**Films that contain tin: band gap and ionisation energy**

The table lists the band gap and ionisation energy of 10 films that contain tin, calculated with HSE06 in VASP. All calculations use crystal structures relaxed previously with PBE.

\begin{tabular}{lrrrr}
\hline
crystal & crystal structure & film & band gap (eV) & ionisation energy (eV) \\
\hline
GeSnSb2Te5(010) & Cm & 12.4 Å & 0.8 & 4.8 \\
Sn3Te2Se(11-20) & P-3m1 & 4.5 Å & 1.5 & 5.1 \\
SiGeSn(010) & Cm & 8.4 Å, H-capped & 1.8 & 5.0 \\
SnSiO4(100) & I-4 & 8.0 Å & 4.7 & 9.7 \\
Ca2Zn3SnSb4(10-11) & – & 14 Å, Sn at the surface & 0.9 & 4.0 \\
V2Sn3O10(001) & – & 8 Å, V at the surface & 3.2 & 7.4 \\
Si3Ge2Sn(100) & Imm2 & 4.1 Å, H-capped & 2.3 & 5.3 \\
Rb2SnBr6(111) & Fm-3m & 6.4 Å & 2.8 & 7.3 \\
SiGe3Sn2(010) & Cm & 8.5 Å, H-capped & 1.6 & 5.0 \\
Mg2SiSnN4(100) & I-4 & 4.7 Å & 1.6 & 5.0 \\
\hline
\end{tabular}

A larger band gap is, as a rule, accompanied by a higher ionisation energy. The tendency does not hold for SiGeSn(010) and Sn3Te2Se(11-20). Although the band gap of SiGeSn(010), 1.8 eV, is larger than that of Sn3Te2Se(11-20), 1.5 eV, its ionisation energy of 5.0 eV is lower than the 5.1 eV of Sn3Te2Se(11-20).